We ran PBE calculations in VASP 6.6.1 for 18 crystals of space group P-1, and the table gives their density and volume per atom. Mean atomic masses are listed for reference. They follow from the formula alone.

| crystal | density (g/cm³) | mean atomic mass (u) | volume per atom (Å³) |
|---|---|---|---|
| SiTe | 3 | 78 | 41.5 |
| LaTlCl4 | 4 | 81 | 31.8 |
| As | 4 | 75 | 29.7 |
| MoTe2 | 7 | 117 | 27.8 |
| Hg3H2 | 8 | 121 | 26.1 |
| Cd | 8 | 112 | 23.2 |
| K3TaO3 | 4 | 49 | 23.0 |
| Sc4Si | 3 | 42 | 21.9 |
| CuAg4Au7 | 15 | 156 | 17.5 |
| Si4Ge | 4 | 37 | 16.2 |
| ZnInC2N2 | 4 | 39 | 16.1 |
| Na3AlO3 | 2 | 21 | 14.0 |
| YGaC2N2 | 4 | 35 | 13.4 |
| Si3B4 | 2 | 18 | 12.9 |
| CaB6 | 2 | 15 | 12.8 |
| MgB2 | 2 | 15 | 10.2 |
| Li2ZnO2 | 4 | 22 | 9.0 |
| CoH4 | 3 | 13 | 6.3 |

Of all entries, SiTe has the largest volume per atom (41.5 Å³) and CoH4 the smallest volume per atom (6.3 Å³). Crystals with a larger volume per atom mostly have a higher mean atomic mass as well.

Compare As with CuAg4Au7. With 29.7 Å³, As has a larger volume per atom than CuAg4Au7 (17.5 Å³), and still its mean atomic mass of 75 u is lower than that of CuAg4Au7, which is 156 u. A close match in volume per atom does not mean a close mean atomic mass: Cd (23.2 Å³, 112 u) and K3TaO3 (23.0 Å³, 49 u) show this. A mean volume per atom of 12.0 Å³ holds for the 3 crystals that contain boron, compared with 21.2 Å³ for the others.